The following table covers 10 crystals of space group Immm that contain tellurium. Their lattice parameter b and lattice parameter a are not measured values but results of PET-MAD-S 1.6 calculations that I carried out with UPET 0.3.1.

| crystal | b (Å) | a (Å) |
|---|---|---|
| Cd3TeSe2 | 5.8426 | 4.106 |
| Rb2NiTe2 | 8.1469 | 3.828 |
| ZnHg2TeSe2 | 5.8530 | 3.987 |
| GaIn2Te3 | 6.1307 | 4.327 |
| Sn3TeSe2 | 6.1726 | 4.342 |
| Sb2Te3 | 6.3002 | 4.316 |
| Hg2PbTeSe2 | 6.4494 | 4.145 |
| GaIn2Te2Se | 6.0758 | 4.207 |
| MgHg2TeSe2 | 5.9745 | 4.049 |
| Pb3TeSe2 | 6.3395 | 4.457 |

Across this set, the lattice parameter a gives no reliable indication of the lattice parameter b.